Calculated with MACE-MPA-0+D3(BJ) in MACE, the density, formation energy and volume per atom of 9 crystals that contain oxygen are collected in the table below. Mean atomic masses in the table follow from the formulas and are not results of the calculations. Whether every crystal listed here can actually be made is not settled by these calculations. Some are known only on paper.

| crystal | mean atomic mass (u) | density (g/cm³) | formation energy (eV/atom) | volume per atom (Å³) |
|---|---|---|---|---|
| Zn2GePb2O8 (C2/m) | 57 | 7.11 | −1.30 | 13.40 |
| Na4IrO4 (I4/m) | 39 | 4.87 | −1.45 | 13.18 |
| LiInO2 (R-3m) | 38 | 5.85 | −1.94 | 10.91 |
| Zn2AlGaIn2O8 (R3m) | 42 | 5.93 | −2.04 | 11.71 |
| Mg2Al3GaO8 (Cm) | 23 | 3.83 | −2.81 | 10.13 |
| Ca2ZrSnO6 (R3m) | 39 | 4.60 | −2.88 | 13.95 |
| Ba2MgB2O6 (R-3m) | 38 | 4.95 | −2.98 | 12.70 |
| ScAlO3 (P3m1) | 24 | 3.55 | −3.34 | 11.22 |
| BaSr2Ti3O9 (P4/mmm) | 40 | 5.40 | −3.36 | 12.30 |

With 7.11 g/cm³, Zn2GePb2O8 has the highest density listed, while ScAlO3 has the lowest at 3.55 g/cm³. In most cases, the crystals whose density is higher also have a higher mean atomic mass. LiInO2 and Na4IrO4 go against this tendency. The density of LiInO2 is higher (5.85 g/cm³ against 4.87 g/cm³), but its mean atomic mass is lower (38 u against 39 u). Although the atoms of Na4IrO4 are heavier, it is the less dense of the two because they take up more room, with a volume per atom of 13.18 Å³ against 10.91 Å³ for LiInO2. Since density is the mean atomic mass divided by the volume per atom, this accounts for the difference. A mean density of 4.44 g/cm³ is found for the 3 crystals that contain aluminium, against 5.46 g/cm³ for the others.